### Results for crystals of space group Cm that contain oxygen: formation energy and band gap

The table below lists the formation energy and band gap of 13 crystals of space group Cm that contain oxygen, which I calculated with PBEsol in GPAW 26.7.0. The mean atomic mass follows from the formula alone and is not a result of the calculations. Whether all of these crystals can be prepared is not something these calculations show. Several exist only as hypothetical structures.

```
crystal	mean atomic mass (u)	formation energy (eV/atom)	band gap (eV)
Na3AgH4O4	20.41	-1.109	1.03
Sc2TiSiO7	25.26	-3.265	4.12
NbVO4	34.64	-2.533	0.00
Mg2Zn5O7	34.82	-1.795	1.24
ZrTi3S4O4	35.59	-2.143	1.04
Mg3In2GeO8	35.94	-2.134	1.84
ZrTi3S7O	39.60	-1.466	0.45
Mg3Zn2HgO6	41.69	-1.842	0.81
ScTa2InO8	54.14	-2.679	2.87
LaSc3Bi2O9	55.72	-2.671	2.24
CdSnO3	55.82	-1.390	0.17
LaScTa2O8	56.15	-3.179	3.33
ZrHf2Pb3O9	80.92	-2.558	2.95
```

The lowest formation energy in this set is that of Sc2TiSiO7 (-3.265 eV/atom), and the highest is that of Na3AgH4O4 (-1.109 eV/atom). Crystals with a larger band gap tend to have a lower formation energy, although the trend is not without exceptions. This does not hold for Na3AgH4O4 and NbVO4. Although the band gap of Na3AgH4O4 is larger (1.03 eV compared with 0.00 eV), its formation energy of -1.109 eV/atom is higher than the -2.533 eV/atom of NbVO4.